### Crystals of space group C222: minimum optical phonon frequency, lattice parameter a and band gap

Each row of the table is one of 10 crystals of space group C222. The columns hold minimum optical phonon frequency, lattice parameter a and band gap. These were obtained from calculations with PBE in the unnamed plane-wave code.

| crystal | min. optical phonon at Γ (cm⁻¹) | a (Å) | band gap (eV) |
|---|---|---|---|
| Si2CO6 | −145.28 | 4.922 | 5.898 |
| HfSi2O6 | −59.02 | 5.213 | 4.938 |
| Si2SnO6 | −79.02 | 5.239 | 3.201 |
| ZrHfSi2O8 | 92.53 | 5.307 | 3.618 |
| Sn2CO6 | −169.47 | 5.465 | 1.587 |
| Zr3GeO8 | 112.08 | 5.574 | 3.621 |
| ZnNiSn8 | 29.95 | 6.461 | 0.000 |
| NiAuSn8 | 39.09 | 6.520 | 0.000 |
| CoAuSn8 | 42.00 | 6.526 | 0.000 |
| AuPtSn8 | 37.71 | 6.639 | 0.000 |

- The mean band gap is 3.810 eV for the 6 crystals that contain oxygen and 0.000 eV for all others.
- The data show an inverse tendency. A larger band gap generally comes with a smaller lattice parameter a.
- The tendency does not hold for every pair. For Zr3GeO8, the band gap is larger than for Si2SnO6 (3.621 eV and 3.201 eV), but the lattice parameter a is larger (5.574 Å and 5.239 Å).

Band gaps calculated with PBE are usually smaller than measured ones. Read negative phonon frequencies as imaginary frequencies. Their presence shows that the structure is not stable in the form calculated.